### Crystals with the wurtzite structure: volume per atom and lattice parameter c

Below are the volume per atom and lattice parameter c of 19 crystals with the wurtzite structure, as calculated using MACE-MPA-0 in MACE.

```
crystal  volume per atom (Å³)  c (Å)
ZnSe                     23.8  6.650
GePb                     31.9  7.314
AgTe                     32.4  7.694
GaAs                     23.7  6.661
LiI                      33.7  7.473
MoN                      12.0  6.353
ZrC                      15.2  4.726
CuCl                     20.1  6.380
LiCl                     21.5  6.348
CuBr                     23.8  6.702
CdSe                     30.3  7.188
SnC                      16.3  5.916
NbN                      13.0  5.974
WAs                      17.3  8.755
CdTe                     36.9  7.704
AgH                      11.5  5.242
PaN                      18.9  6.385
BeTe                     23.4  6.648
TaAs                     18.8  8.959
```

A larger lattice parameter c tends to go with a larger volume per atom, although not in every case. Compare WAs with ZnSe: lattice parameter c 8.755 Å against 6.650 Å, volume per atom 17.3 Å³ against 23.8 Å³. Here the larger lattice parameter c comes with a smaller volume per atom, contrary to the tendency.